### Effective electron mass, transverse speed of sound and band gap across a set of crystals of four elements

The table below lists the effective electron mass, transverse speed of sound and band gap of 15 crystals of four elements, which I calculated with PBE in VASP 6.6.1.

```
crystal      structure  electron mass (mₑ)  transverse speed of sound (km/s)  band gap (eV)
KLaHf2O6         Fm-3m               3.812                             3.591          2.611
LaTi2TaO8        I-4m2               1.095                             3.061          2.517
KHf2BiO6        P4/mmm               0.456                             3.198          2.125
Li2TaNbO6         P4/m               0.458                             4.245          2.032
TaPb2BiO6          R-3               0.645                             2.094          1.954
MgZnCd2S4          I-4               0.179                             2.330          1.760
AlGaCu2O4        P-3m1               0.522                             3.510          1.201
Zn2BeHgS4         P3m1               0.172                             2.455          1.051
Li3AlGa2O6        P31m               0.332                             3.502          1.025
Zn3CdSe2S2          Pm               0.113                             2.285          0.843
B4Sb2AsP         P-42m               0.321                             4.443          0.760
Al6As3P2N         P31m               0.175                             3.794          0.695
Ba2Li2AsP         Pmm2               0.151                             2.400          0.635
ZnCd3Te2Se2       Cmm2               0.052                             1.714          0.452
Mg3Si2SnN6        P31m               0.207                             4.451          0.395
```

There was a general tendency for a larger effective electron mass to go with a larger band gap. One exception was Mg3Si2SnN6: its effective electron mass was larger than that of Zn3CdSe2S2 (0.207 mₑ against 0.113 mₑ), yet its band gap was smaller (0.395 eV against 0.843 eV). KLaHf2O6 had the largest effective electron mass in the table (3.812 mₑ), and ZnCd3Te2Se2 had the smallest effective electron mass (0.052 mₑ).